### Computed band gaps of selected crystals of space group P1

Using LDA as implemented in Quantum ESPRESSO 7.5, the band gaps of 12 crystals of space group P1 were calculated. The results are shown below. The calculations start from structures that had been relaxed beforehand with PBEsol. The mean atomic mass follows from the formula, so it is not a calculated result.

```
crystal        mean atomic mass (u)  band gap (eV)
La3Y3TaNbSe14                    94          0.636
La3Y3TaNbS14                     64          0.954
AlGaIn4P6                        62          0.874
Al4Co2CuPt                       61          0.000
La3Y3TaNbO14                     54          3.145
Y2TaNbO8                         48          2.697
Zr7HfO16                         45          3.535
HfSi2Ge2SnN8                     44          1.559
Na6AsPSe4S4                      43          0.880
Li2SnS2O                         35          1.467
ScAl4Ga2InO12                    30          3.166
BPO4                             18          5.481
```

Of all entries, Al4Co2CuPt has the smallest band gap at 0.000 eV, and BPO4 the largest at 5.481 eV. Where the band gap is larger, the mean atomic mass is mostly lower. For La3Y3TaNbO14 (band gap 3.145 eV, mean atomic mass 54 u) and Na6AsPSe4S4 (band gap 0.880 eV, mean atomic mass 43 u), the tendency fails: the larger band gap belongs to La3Y3TaNbO14, yet its mean atomic mass is higher. The tendency is broken again by Zr7HfO16 and Li2SnS2O. With 3.535 eV, the band gap of Zr7HfO16 is larger than the 1.467 eV of Li2SnS2O, whereas its mean atomic mass is higher, at 45 u compared with 35 u.

With LDA, the calculated band gaps tend to be smaller than those found by measurement.